Maximum zone-centre phonon frequency without LO shift, formation energy, volume per atom and elastic constant C33, crystals that contain sulfur

Calculated maximum zone-centre phonon frequency without LO shift, formation energy, volume per atom and elastic constant C33 for 11 crystals that contain sulfur. Method MACE-MPA-0, program MACE. Whether every crystal listed here can be synthesized is not settled by calculations of this kind, and some are known only on paper.

| crystal | max. phonon at Γ, no LO shift (cm⁻¹) | formation energy (eV/atom) | volume per atom (Å³) | C33 (GPa) |
|---|---|---|---|---|
| AlInCu2S4 (P-3m1) | 461.79 | −0.529 | 20.96 | 223.9 |
| MgHfCu2S4 (P-3m1) | 458.86 | −0.790 | 20.96 | 210.2 |
| Nb4CS2N (P-3m1) | 444.36 | −0.908 | 13.55 | 280.3 |
| LiNbS3 (R-3c) | 382.67 | −0.832 | 19.98 | 87.6 |
| AlInS3 (R32) | 337.47 | −0.734 | 20.04 | 133.9 |
| Zn3PbS4 (R3m) | 315.82 | −0.657 | 23.23 | 102.9 |
| GaInS2 (R3m) | 293.22 | −0.445 | 22.64 | 36.3 |
| Zn5Te2SeS2 (R3m) | 290.84 | −0.609 | 24.71 | 103.1 |
| CaCdHg6S8 (P-42m) | 275.64 | −0.411 | 27.57 | 56.2 |
| Zn2TeS (R3m) | 259.59 | −0.589 | 24.70 | 101.9 |
| InCdSbS (R3m) | 255.04 | −0.339 | 31.25 | 84.0 |

Of all entries, Nb4CS2N has the highest elastic constant C33 and GaInS2 the lowest (280.3 GPa and 36.3 GPa). Crystals with a higher maximum zone-centre phonon frequency without LO shift mostly have a higher elastic constant C33 as well. Exception: LiNbS3 has the higher maximum zone-centre phonon frequency without LO shift (382.67 cm⁻¹ vs 290.84 cm⁻¹ for Zn5Te2SeS2), but its elastic constant C33 is lower (87.6 GPa vs 103.1 GPa). GaInS2 against Zn2TeS is a further case. The maximum zone-centre phonon frequency without LO shift of GaInS2 is higher (293.22 cm⁻¹ against 259.59 cm⁻¹), while its elastic constant C33, at 36.3 GPa, is lower than the 101.9 GPa found for Zn2TeS.